Below are 10 point defects in crystals that contain platinum with their change in volume per atom, distance to the site's neighbours and density of states near the Fermi level. Every value comes from a PBEsol calculation in the unnamed code.

```
crystal     crystal structure                                                               defect  change in volume (%)  mean distance to neighbours (Å)  DOS within 0.4 eV of the Fermi level (states/eV per atom)
CoPtO2                   R-3m                                            P-doped, cell of 28 atoms                  3.33                             2.05                                                       0.58
ThLaPt4Si4               Cmmm                                           As-doped, cell of 30 atoms                  2.17                             2.77                                                       0.42
Al3Pt2                  P-3m1                                           Pb-doped, cell of 45 atoms                  1.58                             2.93                                                       0.19
BaPtSi3                  I4mm                                           Au-doped, cell of 25 atoms                  0.91                             2.56                                                       0.32
CoPtSiGe               Pmc2_1                                           Ni-doped, cell of 32 atoms                  0.16                             2.55                                                       0.29
Pt                        fcc                                           Mg-doped, cell of 27 atoms                 −0.16                             2.75                                                       1.33
Ti3PtSi4                   Pm                                           Mo-doped, cell of 32 atoms                 −0.36                             2.57                                                       0.61
Pt5Rh3                 I4/mmm                                           Zn-doped, cell of 32 atoms                 −0.40                             2.71                                                       1.47
Pt3Rh                  P4/mmm  Cu-doped, +2.4% biaxial strain in the (001) plane, cell of 32 atoms                 −0.52                             2.73                                                       1.54
Co13Pt3                 P-6m2                                           Fe-doped, cell of 48 atoms                 −0.76                             2.51                                                       1.03
```

The largest distance to the site's neighbours belongs to Pb-doped Al3Pt2 (2.93 Å), the smallest distance to the site's neighbours to P-doped CoPtO2 (2.05 Å). In this table, the change in volume per atom and the distance to the site's neighbours show no clear relation. Among the 3 crystals that contain cobalt, the mean distance to the site's neighbours is 2.37 Å. The other crystals give a mean of 2.72 Å.